For 16 crystals of three elements, the minimum direct gap, density, volume per atom and refractive index given here were computed with r2SCAN+D4, using the unnamed code.

| crystal | minimum direct gap (eV) | density (g/cm³) | volume per atom (Å³) | long-wavelength refractive index |
|---|---|---|---|---|
| LiAlSe2 (I-42d) | 3.511 | 3.48 | 22.9 | 2.1 |
| LiInSe2 (I-42d) | 2.149 | 4.47 | 26.0 | 2.3 |
| Li4HN (I4_1/a) | 2.850 | 1.25 | 9.5 | 2.1 |
| BiSI (Pnma) | 2.201 | 6.47 | 31.5 | 2.9 |
| LiAlS2 (P6_3/mmc) | 2.841 | 2.11 | 19.3 | 2.1 |
| K3SI (R3) | 2.266 | 2.15 | 42.6 | 1.6 |
| K4Br3Cl (Im-3m) | 5.014 | 2.99 | 29.9 | 1.6 |
| MgBe2As2 (P-3m1) | 2.921 | 4.07 | 15.7 | 3.1 |
| AgGaS2 (I-42d) | 1.612 | 4.73 | 21.2 | 2.5 |
| Li4AsH (I4_1/a) | 1.794 | 1.91 | 15.0 | 2.5 |
| Ca2ZnO3 (P-3m1) | 4.018 | 4.41 | 12.2 | 2.0 |
| RbMgF3 (cubic perovskite) | 8.525 | 4.16 | 13.3 | 1.5 |
| RbCdF3 (cubic perovskite) | 5.662 | 4.95 | 17.1 | 1.5 |
| LiGaSe2 (I-42d) | 2.755 | 4.24 | 23.0 | 2.3 |
| Cs4Br3Cl (Im-3m) | 5.369 | 4.32 | 38.7 | 1.7 |
| RbAsF6 (R-3) | 6.687 | 3.87 | 14.7 | 1.4 |

No crystal here exceeds MgBe2As2 in refractive index, and none falls below RbAsF6, whose value of 1.4 compares with 3.1 for MgBe2As2. Crystals with a higher refractive index tend to have a smaller minimum direct gap, though the trend is not strict. Not every pair follows it, however. For LiAlSe2 the refractive index is 2.1 and for K3SI it is 1.6, so LiAlSe2 has the higher refractive index, but its minimum direct gap of 3.511 eV is larger than the 2.266 eV found for K3SI. Another departure from the trend appears with MgBe2As2 and LiInSe2. Although the refractive index of MgBe2As2 is higher (3.1 compared with 2.3 for LiInSe2), its minimum direct gap (2.921 eV) is larger than that of LiInSe2 (2.149 eV). A mean refractive index of 1.5 is found for the 3 crystals that contain fluorine, compared with 2.2 for all other entries.